I ran PBE calculations in VASP for 7 crystals that contain barium. The table gives their density and volume per atom. The mean atomic mass is simply taken from the composition.

| crystal | structure | density (g/cm³) | volume per atom (Å³) | mean atomic mass (u) |
|---|---|---|---|---|
| Ba3AlB | Pm-3m | 3.73 | 40.0 | 89.96 |
| Ba3B2 | Pm-3m | 3.81 | 37.8 | 86.72 |
| Ba3Si2 | P-3m1 | 3.98 | 39.1 | 93.63 |
| BaH4 | R-3m | 4.01 | 11.7 | 28.27 |
| Ba3Pb2 | Pm-3m | 4.64 | 59.1 | 165.28 |
| Ba3Mo | P6/mmm | 5.59 | 37.8 | 126.98 |
| BaTa2 | fluorite | 10.64 | 26.0 | 166.41 |

Crystals with a higher mean atomic mass mostly have a higher density as well. It is a tendency, not a strict rule. Against this, Ba3AlB has a higher mean atomic mass than BaH4 (89.96 u against 28.27 u). Its density, 3.73 g/cm³, is lower than that of BaH4, 4.01 g/cm³.

Ba3AlB has the heavier atoms on average. It still comes out less dense than BaH4. That is because its atoms take up more room: 40.0 Å³ for Ba3AlB, 11.7 Å³ for BaH4. With density being mean atomic mass over volume per atom, the volume difference carries it. The mean atomic mass hardly differs between Ba3Pb2 and BaTa2 (165.28 u and 166.41 u). The density does: 4.64 g/cm³ for Ba3Pb2, 10.64 g/cm³ for BaTa2. The density of BaTa2 is the highest here, 10.64 g/cm³. The density of Ba3AlB is the lowest, 3.73 g/cm³.